### On the mean nearest-neighbour distance and electronic permittivity of crystals that contain chlorine

The table that follows gives calculated values of mean nearest-neighbour distance and electronic permittivity for 9 crystals that contain chlorine. All calculations were run in Quantum ESPRESSO with PBE.

```
crystal       structure  mean nearest-neighbour distance (Å)  electronic relative permittivity
Rb3BrCl2          P-3m1                                 3.47                             2.655
TlCl        zinc blende                                 3.12                             2.873
Cs2AgBiCl6        Fm-3m                                 2.96                             3.994
Cs3BrCl2          P-6m2                                 3.57                             2.439
Na2TiCl6          Fm-3m                                 2.59                             3.466
CsK3Cl4           Pm-3m                                 3.30                             2.309
Tl3BrCl2          P-6m2                                 3.28                             4.270
LuBi2ClO4        P4/mmm                                 2.40                             5.460
Be2AlN2Cl         P-6m2                                 1.89                             5.106
```

The table shows a general tendency for the mean nearest-neighbour distance to decrease with increasing electronic permittivity, even if individual crystals depart from it. A comparison of Tl3BrCl2 with Na2TiCl6 runs the other way. With 4.270 against 3.466, the electronic permittivity of Tl3BrCl2 is higher, while its mean nearest-neighbour distance, 3.28 Å against 2.59 Å, is larger.